## Elastic constant C11, transverse speed of sound, shear modulus and mean nearest-neighbour distance for a set of crystals that contain aluminium

This table covers 10 crystals that contain aluminium. For each, it gives the elastic constant C11, transverse speed of sound, shear modulus and mean nearest-neighbour distance, calculated with PBEsol in VASP 6.6.1.

```
crystal        structure  C11 (GPa)  transverse speed of sound (km/s)  shear modulus (GPa)  mean nearest-neighbour distance (Å)
ScAlGaN3            I4mm     446.41                             5.470                155.7                                 2.03
Y2AlGaO6              R3     347.07                             3.857                 86.4                                 1.97
AlGa3P4             P3m1     158.35                             3.673                 50.0                                 2.36
AlWN2               P3m1     388.96                             3.385                103.0                                 1.89
AlGaIn2P4           P3m1     127.70                             3.033                 37.8                                 2.41
KAlSi       half-Heusler      92.77                             2.685                 15.2                                 2.89
AlIn2SbP2          I-4m2     112.36                             2.474                 28.5                                 2.53
AlHgSbSe             R3m      81.10                             1.876                 21.6                                 2.55
AlCd2AgTe4         I-42m      58.73                             1.663                 15.6                                 2.69
AlIn2Sb3           P-3m1      77.18                             1.367                 12.3                                 2.93
```

Elastic constant C11 and transverse speed of sound mostly rise together. A higher elastic constant C11 usually comes with a higher transverse speed of sound. An exception is AlWN2. Its elastic constant C11 of 388.96 GPa is higher than the 347.07 GPa of Y2AlGaO6. Its transverse speed of sound of 3.385 km/s is lower than the 3.857 km/s of Y2AlGaO6. The highest transverse speed of sound in the table belongs to ScAlGaN3 (5.470 km/s). The lowest transverse speed of sound belongs to AlIn2Sb3 (1.367 km/s).